## Young's modulus and mean nearest-neighbour distance of crystals of four elements

We calculated the Young's modulus and mean nearest-neighbour distance of 8 crystals of four elements at the PBEsol level with VASP 6.6.1. The values are listed in the table below.

\begin{tabular}{lrr}
\hline
crystal & Young's modulus (GPa) & mean nearest-neighbour distance (Å) \\
\hline
CaCdAsI (Pmm2) & 10.9 & 2.745 \\
Cs2AlInCl6 (Fm-3m) & 23.6 & 2.682 \\
Cd3HgTe3S (Pmm2) & 38.6 & 2.674 \\
AlCdSbSe (R3m) & 58.0 & 2.550 \\
Ga4Sb2AsP (Cm) & 95.0 & 2.460 \\
AlGa2Ag3S6 (P31m) & 78.7 & 2.405 \\
K3Ta2NbO9 (P4/mmm) & 312.3 & 2.158 \\
BaZrP2O8 (P-3m1) & 103.4 & 1.695 \\
\hline
\end{tabular}

Crystals with a larger mean nearest-neighbour distance generally have a lower Young's modulus, although the trend is not without exceptions. The trend does not hold for Ga4Sb2AsP and AlGa2Ag3S6. The mean nearest-neighbour distance is larger for Ga4Sb2AsP (2.460 Å) than for AlGa2Ag3S6 (2.405 Å), but the Young's modulus of Ga4Sb2AsP, 95.0 GPa, is higher than the 78.7 GPa of AlGa2Ag3S6.